The values in the table are computed ones: the band gap, Poisson's ratio and volume per atom of 8 crystals of space group I-4, from HSE06 runs in VASP. We list the mean atomic mass as well, but it is fixed by the formula and not computed in these runs.

```
crystal      mean atomic mass (u)  band gap (eV)  Poisson's ratio  volume per atom (Å³)
Ga4Si2SeS                      56            1.9            0.256                  22.5
GaInCdSiAs4                    78            1.1            0.265                  24.7
Cd2SiGeP4                      56            2.1            0.275                  21.8
Mg2SiPbP4                      51            1.6            0.295                  23.4
Al2CuAgTe4                     92            2.1            0.299                  29.1
AlCdAgHgTe4                   120            1.4            0.329                  33.0
Cd4TeSeS2                      90            1.7            0.353                  28.6
CaMgInAgSe4                    75            2.3            0.383                  29.4
```

In the Poisson's ratio column the two ends are CaMgInAgSe4 and Ga4Si2SeS: CaMgInAgSe4 has the highest Poisson's ratio with 0.383, and Ga4Si2SeS the lowest Poisson's ratio with 0.256. The volume per atom and the Poisson's ratio broadly move together here. Where the volume per atom is larger, the Poisson's ratio is mostly higher too. Compare Ga4Si2SeS with Cd2SiGeP4. Although Ga4Si2SeS has a larger volume per atom (22.5 Å³ versus 21.8 Å³), its Poisson's ratio is lower (0.256 versus 0.275). For the 4 crystals that contain silicon, the Poisson's ratio averages 0.273, compared with 0.341 for all the others. With nearly equal volume per atom (29.1 Å³ and 29.4 Å³), Al2CuAgTe4 and CaMgInAgSe4 still end up with quite different values of the Poisson's ratio, 0.299 and 0.383.